## The Fermi velocity and density of states near the Fermi level of elemental crystals

This table contains 12 elemental crystals together with their Fermi velocity and density of states near the Fermi level. None of the values were taken from elsewhere, since I calculated all of them with r2SCAN in GPAW. All structures were taken from an earlier relaxation with PBEsol.

\begin{tabular}{lrrr}
\hline
crystal & structure & mean Fermi velocity (×10⁵ m/s) & DOS within 0.2 eV of the Fermi level (states/eV per atom) \\
\hline
Ru & bcc & 4.031 & 1.8 \\
Pt & fcc & 4.452 & 1.7 \\
Nb & bcc & 6.022 & 1.4 \\
Ta & bcc & 6.312 & 1.2 \\
Mo & bcc & 8.417 & 0.6 \\
W & bcc & 8.607 & 0.4 \\
Li & fcc & 8.750 & 0.5 \\
K & bcc & 9.057 & 0.7 \\
Cu & Cmcm & 10.871 & 0.3 \\
Au & P6\_3/mmc & 14.091 & 0.3 \\
Ag & P6\_3/mmc & 14.365 & 0.3 \\
Al & bcc & 16.467 & 0.4 \\
\hline
\end{tabular}

There is a rough trend in the table. The crystals with a higher density of states near the Fermi level usually have a lower Fermi velocity. I noticed at least one case that does not fit. With 0.4 states/eV per atom, the density of states near the Fermi level of Al is higher than the 0.3 states/eV per atom of Cu, but the Fermi velocity of Al is higher, at 16.467 ×10⁵ m/s against 10.871 ×10⁵ m/s.